# Results for films that contain nitrogen: density of states near the Fermi level and work function

This table contains density of states near the Fermi level and work function of 10 films that contain nitrogen. The values come from LDA calculations run in SIESTA. The geometries were taken from a previous relaxation with PBE.

```
crystal        crystal structure    film  DOS within 0.2 eV of the Fermi level (states/eV per atom)  work function (eV)
Zr2HfN3(110)              I4/mmm   4.6 Å                                                      0.406                 2.3
ZrN(001)               rock salt   6.9 Å                                                      0.307                 2.5
Zr2HfCN2(110)               I4mm   9.2 Å                                                      0.198                 2.7
ZrHfN(100)                Pmn2_1   6.6 Å                                                      0.881                 2.9
ZrTiN2(10-10)               R-3m   3.6 Å                                                      0.723                 3.3
Ti2NCl(11-20)              P-6m2   7.5 Å                                                      0.802                 3.3
ZrTi2N3(001)                Immm   9.3 Å                                                      0.364                 3.4
TiVWN3(010)                 Amm2   8.5 Å                                                      0.543                 4.1
WMoN2(100)                  Imm2   4.3 Å                                                      0.681                 4.3
Ta3CN2(010)                 Amm2  18.5 Å                                                      0.353                 4.5
```

Sorting the entries by density of states near the Fermi level does not produce any clear trend in work function. Ta3CN2(010) has the largest work function, at 4.5 eV. Zr2HfN3(110) has the smallest, at 2.3 eV.